Using LDA as implemented in GPAW, the effective hole mass and mean nearest-neighbour distance were computed for 10 crystals that contain sulfur. The table summarizes these values.

| crystal | hole mass (mₑ) | mean nearest-neighbour distance (Å) |
|---|---|---|
| ZnHgS2 (P6_3mc) | 0.17 | 2.3439 |
| Ga2HgS4 (I-4) | 0.35 | 2.3185 |
| Zn3CdSeS3 (P3m1) | 0.36 | 2.3358 |
| NbIrS (Pmn2_1) | 0.44 | 2.3909 |
| Sn3SeS5 (P3m1) | 0.57 | 2.5747 |
| In2S3 (R-3c) | 0.65 | 2.5308 |
| AlCdS2Cl (P2/m) | 0.74 | 2.4117 |
| W2Se3S (P3m1) | 0.80 | 2.4679 |
| MoSeS (P-6m2) | 0.80 | 2.4399 |
| InCdS2Cl (P2/m) | 0.87 | 2.5210 |

Crystals with a larger mean nearest-neighbour distance tend to have a larger effective hole mass as well, although the relation is not strict. Not every pair follows this rule. With 2.5747 Å against 2.4399 Å, Sn3SeS5 has a larger mean nearest-neighbour distance than MoSeS, but its effective hole mass is smaller: 0.57 mₑ compared with 0.80 mₑ. In2S3 and W2Se3S also do not follow the tendency. Of the two, In2S3 has the larger mean nearest-neighbour distance, 2.5308 Å against 2.4679 Å. Its effective hole mass, however, is smaller, at 0.65 mₑ against 0.80 mₑ for W2Se3S. Among the crystals in the table, Sn3SeS5 has the largest mean nearest-neighbour distance, at 2.5747 Å, and Ga2HgS4 the smallest, at 2.3185 Å.